### Table of densities of states near the Fermi level, crystals that contain gallium

We calculated densities of states near the Fermi level for 7 crystals that contain gallium. The runs used r2SCAN+rVV10 in VASP. Results are in the table. All geometries come from a prior relaxation with rev-vdW-DF2. Unlike the other columns, mean atomic mass is not a calculated value. It is set by the formula.

```
crystal,structure,mean atomic mass (u),DOS within 0.2 eV of the Fermi level (states/eV per atom)
Ga4Te5Se,Cm,100,0.248
Ga2BiCl,P-6m2,96,0.285
Ga4Te3Se3,C2/m,90,0.261
Ga2SbF,P-6m2,70,0.192
Ga4P,P-43m,62,0.342
Ga4C,P-43m,58,0.311
Ga2Ge2S5,P-3m1,49,0.083
```

The mean atomic mass does not follow the density of states near the Fermi level in any clear way in this set. The density of states near the Fermi level ranges from 0.083 states/eV per atom for Ga2Ge2S5 to 0.342 states/eV per atom for Ga4P.